**Band gaps across crystals of space group R3m**

Below are 9 crystals of space group R3m with their band gaps, calculated with MS-B86bl using VASP 6.6.1. The crystal structures were relaxed beforehand with r2SCAN. The mean atomic mass is set by the formula alone, not by the calculations.

| crystal | mean atomic mass (u) | band gap (eV) |
|---|---|---|
| ZnS | 48.72 | 2.6 |
| ZnSe | 72.18 | 1.7 |
| InGaZnO4 | 44.85 | 1.4 |
| ZnTe | 96.49 | 1.4 |
| ZnO | 40.69 | 0.9 |
| BiFeO3 | 62.56 | 0.4 |
| CoBiO3 | 63.18 | 0.3 |
| MnBiO3 | 62.38 | 0.0 |
| NiBiO3 | 63.13 | 0.0 |

Knowing the mean atomic mass of a crystal in this table says little about its band gap. Going down the group, the band gap does not change in one direction: ZnO 0.9 eV, ZnS 2.6 eV, ZnSe 1.7 eV, ZnTe 1.4 eV.